### The surface energy, mean nearest-neighbour distance and work function of selected films that contain zinc, as calculated

This data set lists the surface energy, mean nearest-neighbour distance and work function of 9 films that contain zinc, all calculated with PBE in VASP.

```
crystal         crystal structure    film  surface energy (J/m²)  mean nearest-neighbour distance (Å)  work function (eV)
ZrHfZn2(110)                 P4mm   4.3 Å                   1.40                               2.7897               3.801
ZnAl3(111)             Cu3Au type  11.6 Å                   0.75                               2.8363               4.059
Ti2Zn(110)                 I4/mmm   8.5 Å                   1.88                               2.7186               4.216
ZnAl4Cu(100)                 I422   6.2 Å                   0.91                               2.5246               4.322
Mn2ZnNi(110)               P4/mmm   4.1 Å                   1.49                               2.4725               4.361
CaZn3Se4(010)                Amm2  15.2 Å                   0.84                               2.4589               4.552
TiZn(110)               CsCl type   8.8 Å                   1.82                               2.7375               4.573
MgZn2CdO4(010)               Amm2   8.0 Å                   1.80                               1.8626               4.986
MgZn3O4(010)                 Amm2   4.0 Å                   2.60                               1.9281               5.589
```

The work function ranges from 3.801 eV for ZrHfZn2(110) up to 5.589 eV for MgZn3O4(010). Across the table, crystals with a larger mean nearest-neighbour distance tend to have a smaller work function, although the trend is not strict. An example that runs the other way is TiZn(110), whose mean nearest-neighbour distance of 2.7375 Å is larger than the 2.5246 Å of ZnAl4Cu(100), while its work function, 4.573 eV, is larger than the 4.322 eV found for ZnAl4Cu(100).